## Calculated minimum direct gaps of crystals that contain chlorine

The following values are calculated, not measured: minimum direct gaps for 9 crystals that contain chlorine, obtained with HSE06@PBE in GPAW. The crystal structures had been relaxed with r2SCAN before these calculations. The mean atomic mass follows from the formula alone and was not calculated.

| crystal | minimum direct gap (eV) | mean atomic mass (u) |
|---|---|---|
| Cs6IClO2 (P-6m2) | 3.206 | 99 |
| CsCdCl3 (cubic perovskite) | 3.611 | 70 |
| Ag2PtCl6 (Fm-3m) | 2.736 | 69 |
| Rb3BiCl6 (Fm-3m) | 4.912 | 68 |
| Cs2TeCl6 (Fm-3m) | 3.671 | 67 |
| Rb2PtCl6 (Fm-3m) | 3.227 | 64 |
| CdCl2 (rutile) | 3.821 | 61 |
| K3BiCl6 (Fm-3m) | 4.960 | 54 |
| Cs2SiCl2F4 (I4/mmm) | 6.991 | 49 |

The minimum direct gap ranges from 2.736 eV for Ag2PtCl6 to 6.991 eV for Cs2SiCl2F4. On the whole, the minimum direct gap runs against the mean atomic mass: where the mean atomic mass is higher, the minimum direct gap is usually smaller. Compare Rb3BiCl6 with Rb2PtCl6. The mean atomic mass is 68 u for Rb3BiCl6 and 64 u for Rb2PtCl6, so it is higher for Rb3BiCl6, yet the minimum direct gap of Rb3BiCl6, 4.912 eV, is larger than the 3.227 eV of Rb2PtCl6. Although the mean atomic mass is almost identical for Ag2PtCl6 (69 u) and Rb3BiCl6 (68 u), the minimum direct gap differs markedly: 2.736 eV against 4.912 eV.